### A survey of density, mean nearest-neighbour distance and lattice parameter b in crystals of space group Cm that contain antimony

For 9 crystals of space group Cm that contain antimony, the density, mean nearest-neighbour distance and lattice parameter b were calculated with PBEsol+D3(BJ), using SIESTA. The results are collected in the table that follows. Not every crystal in this list is known to be obtainable, and calculations of this sort cannot decide the question. A few exist only on paper.

<table>
<tr><th>crystal</th><th>density (g/cm³)</th><th>mean nearest-neighbour distance (Å)</th><th>b (Å)</th></tr>
<tr><td>In4BSb2P3</td><td>5.5</td><td>2.3836</td><td>4.02</td></tr>
<tr><td>Ga4SbAsP2</td><td>5.0</td><td>2.3942</td><td>3.99</td></tr>
<tr><td>Al5Sb2As3</td><td>4.0</td><td>2.4926</td><td>4.15</td></tr>
<tr><td>Al4InSb2As3</td><td>4.4</td><td>2.5063</td><td>4.20</td></tr>
<tr><td>GaIn4Sb2P3</td><td>5.3</td><td>2.5241</td><td>4.24</td></tr>
<tr><td>GaIn4Sb3As2</td><td>5.7</td><td>2.6178</td><td>4.42</td></tr>
<tr><td>AlGa3Sb4</td><td>5.3</td><td>2.6354</td><td>4.31</td></tr>
<tr><td>In5Sb2As3</td><td>5.7</td><td>2.6623</td><td>4.42</td></tr>
<tr><td>Bi3SbTe6</td><td>7.9</td><td>3.0565</td><td>4.32</td></tr>
</table>

There is a general tendency for the density to be higher where the lattice parameter b is larger. The trend fails for Al5Sb2As3 against Ga4SbAsP2: Al5Sb2As3 leads in lattice parameter b (4.15 Å against 3.99 Å), but its density is lower (4.0 g/cm³ against 5.0 g/cm³).

Among these crystals, Bi3SbTe6 has the highest density, at 7.9 g/cm³, and Al5Sb2As3 the lowest, at 4.0 g/cm³. A close match in lattice parameter b does not guarantee a close match in density. AlGa3Sb4 and Bi3SbTe6 lie at 4.31 Å and 4.32 Å in the one, yet at 5.3 g/cm³ and 7.9 g/cm³ in the other.